The table below lists maximum atomic spin moment and change in volume per atom for 8 molybdenum-doped crystals, all calculated with PBEsol in the unnamed code.

```
crystal,crystal structure,defect,max. spin moment of an atom (μB),change in volume (%)
Cu,fcc,"Mo-doped, cell of 27 atoms",0.47,1.88
WSi2,I4/mmm,"Mo-doped, cell of 27 atoms",0.21,1.84
FeCo,CsCl type,"Mo-doped, cell of 32 atoms",2.77,1.29
TiO2,rutile,"Mo-doped, cell of 48 atoms",0.68,0.56
Si,diamond,"Mo-doped, cell of 54 atoms",1.06,0.44
Au,fcc,"Mo-doped, cell of 27 atoms",2.00,-0.02
RbReO4,I4_1/a,"Mo-doped, cell of 48 atoms",0.20,-0.05
InSb,zinc blende,"Mo-doped, cell of 32 atoms",0.64,-1.11
```

Comparing maximum atomic spin moment with change in volume per atom across the table, I don't see a clear pattern. The largest change in volume per atom in the table belongs to Mo-doped Cu at 1.88 %, and the smallest to Mo-doped InSb at -1.11 %.